Table of interlayer binding energy, mean nearest-neighbour distance and layer spacing for sheets that contain platinum

The table lists the interlayer binding energy, mean nearest-neighbour distance and layer spacing of 11 sheets that contain platinum, all calculated with PBE+D3(BJ) in VASP 6.6.1.

| crystal | form | binding energy of the two layers (J/m²) | mean nearest-neighbour distance (Å) | layer spacing (Å) |
|---|---|---|---|---|
| PtS2 | parallel, S over S | 0.27 | 2.3886 | 5.9732 |
| PtBrCl | parallel, Br over Br | 0.39 | 2.5692 | 5.0522 |
| PtO2 | parallel, O over a deeper O | 0.42 | 2.0457 | 4.2252 |
| PtSeS | parallel, S over Pt | 0.43 | 2.4418 | 5.4673 |
| Pt3Te2Se4 | parallel, Se over Pt | 0.55 | 2.5790 | 15.2912 |
| PtSe2 | parallel, Se over a deeper Se | 0.56 | 2.5177 | 4.9799 |
| NiPtSe2 | turned 180°, Se over Se | 0.69 | 2.3760 | 6.3080 |
| Pt2TeSe | parallel, Se over Pt | 0.69 | 2.5286 | 6.8751 |
| PtTeSe | parallel, Te over Te | 0.71 | 2.6002 | 5.0034 |
| PtTe2 | parallel, Te over a deeper Te | 0.72 | 2.6913 | 5.1870 |
| Pt2TeS | turned 180°, S over Pt | 0.82 | 2.4653 | 6.5941 |

No clear relation between the interlayer binding energy and the layer spacing was seen in this table. No crystal in the table had a layer spacing above that of Pt3Te2Se4, which was 15.2912 Å, or below that of PtO2, which was 4.2252 Å.